### Summary of maximum atomic spin moment and gap between filled and empty levels for point defects in crystals that contain germanium

The table lists the maximum atomic spin moment and gap between filled and empty levels of 12 point defects in crystals that contain germanium, calculated with r2SCAN+rVV10 in VASP. The structures had been relaxed beforehand with r2SCAN.

| crystal | crystal structure | defect | max. spin moment of an atom (μB) | gap between filled and empty levels (eV) |
|---|---|---|---|---|
| K3AuGe4 | Pmmn | Au-on-Ge antisite (site 2 of 2), cell of 32 atoms | 0.1 | 0.000 |
| Si3GeSn2N8 | Pm | H interstitial, cell of 29 atoms | 0.2 | 0.268 |
| SiGeN2O | Cm | Sb-doped, cell of 35 atoms | 0.2 | 0.914 |
| Si3Ge2SnN8 | Pm | Al-doped, cell of 28 atoms | 0.2 | 0.000 |
| ZnGeN2 | R-3m | Ge vacancy, cell of 27 atoms | 0.3 | 0.000 |
| GeO2 | Pbcn | 12.5% Ag | 0.4 | 0.082 |
| MgGeP2 | I-42d | Sn-doped, cell of 32 atoms | 0.4 | 0.548 |
| GeSn3O8 | Immm | N-doped, cell of 24 atoms | 0.6 | 1.598 |
| SiGe5N8 | Pm | Ge vacancy (site 3 of 5), cell of 27 atoms | 0.6 | 0.476 |
| SiGe2Sn3N8 | Pm | 16.7% V | 1.0 | 0.154 |
| RuGeS | Pmn2_1 | 25% Mn | 3.1 | 0.000 |
| SiGe | zinc blende | Mn-doped, cell of 32 atoms | 3.7 | 0.000 |

The maximum atomic spin moment and the gap between filled and empty levels did not appear to be related in any clear way here. Across the table, the 3 crystals that contain oxygen had a mean gap between filled and empty levels of 0.865 eV, and the others one of 0.161 eV.